Please find below the maximum gap near the Fermi level and change in volume per atom of 10 point defects in crystals that contain molybdenum, which I calculated with rev-vdW-DF2 in VASP.

| crystal | crystal structure | defect | max. gap near the Fermi level (eV) | change in volume (%) |
|---|---|---|---|---|
| WMoSe4 | P-6m2 | 6.25% Sb | 0.79 | 1.12 |
| WMoS4 | P-6m2 | 2.78% Cl | 0.74 | −0.18 |
| WMo3Se8 | Pmm2 | Nb-doped, cell of 24 atoms | 0.71 | 0.25 |
| WMoTe4 | P-3m1 | Ta-doped, cell of 36 atoms | 0.59 | 0.36 |
| Mo2SeS3 | P2_1/m | Cl-doped, cell of 24 atoms | 0.52 | −0.92 |
| WMoTe2Se2 | P3m1 | Ta-doped, cell of 24 atoms | 0.50 | 0.38 |
| WMoTe3S | P3m1 | Se-doped, cell of 24 atoms | 0.44 | −0.97 |
| WMo2Se2S4 | P3m1 | As-doped, cell of 36 atoms | 0.38 | −0.93 |
| Mo4Te6SeS | Pm | 16.7% Sb | 0.24 | −2.04 |
| Mo4Te3Se3S2 | P3m1 | Sb-doped, cell of 36 atoms | 0.22 | −0.53 |

There is a general tendency for the change in volume per atom to be larger where the maximum gap near the Fermi level is larger. This does not hold for WMoS4 with 2.78% Cl and Ta-doped WMoTe2Se2. The maximum gap near the Fermi level of WMoS4 with 2.78% Cl is larger, at 0.74 eV against 0.50 eV, but its change in volume per atom is smaller, at −0.18 % against 0.38 %.